Below you find the phonon-limited resistivity at 300 K and Debye temperature of 10 crystals of two elements. None of these values were measured. They were calculated with r2SCAN in the unnamed code.

```
crystal,resistivity from phonons at 300 K (μΩ cm),elastic Debye temperature (K)
TaNb (CsCl type),16.4,250.9
VSi2 (P6_422),50.4,826.7
Al3Cu (P4/mmm),3.8,520.6
Ga2Pt (antifluorite),10.9,192.8
TaMo2 (P-3m1),4.8,370.5
LuS (rock salt),27.2,298.2
NiW (P4/mmm),13.9,372.8
TaSi2 (P6_422),29.9,559.8
NbRh3 (Cu3Au type),8.6,502.4
CaCd (CsCl type),10.8,235.0
```

The Debye temperature does not rise or fall in any clear way with the phonon-limited resistivity at 300 K. For these crystals, the two seem unrelated. Which crystal has the highest phonon-limited resistivity at 300 K? The answer is VSi2, with 50.4 μΩ cm. The lowest phonon-limited resistivity at 300 K is found for Al3Cu, with 3.8 μΩ cm.